The table lists the shear modulus and volume per atom of 9 crystals of three elements, calculated with PET-MAD-S 1.6 in UPET 0.3.1.

\begin{tabular}{lrrr}
\hline
crystal & structure & shear modulus (GPa) & volume per atom (Å³) \\
\hline
ZrGeO4 & I4\_1/a & 96 & 10.46 \\
HfVSi2 & Pmmm & 59 & 15.14 \\
ZrSiC2 & Pmc2\_1 & 55 & 13.05 \\
BaSr3Si8 & R32 & 29 & 23.78 \\
Cu3Au5Sn8 & P2/m & 25 & 21.31 \\
Ge4SnPb3 & Amm2 & 19 & 31.44 \\
Cd3SbP & Pmm2 & 16 & 26.91 \\
Sb2Te2Se & P2\_1/m & 13 & 32.47 \\
BaCa7Pb16 & Pm & 9 & 31.67 \\
\hline
\end{tabular}

- In most cases, a crystal whose shear modulus is higher has a smaller volume per atom.
- An exception: HfVSi2, with a higher shear modulus than ZrSiC2 (59 GPa against 55 GPa), has a volume per atom of 15.14 Å³, which is larger than the 13.05 Å³ of ZrSiC2.
- The shear modulus ranges from 9 GPa for BaCa7Pb16 to 96 GPa for ZrGeO4.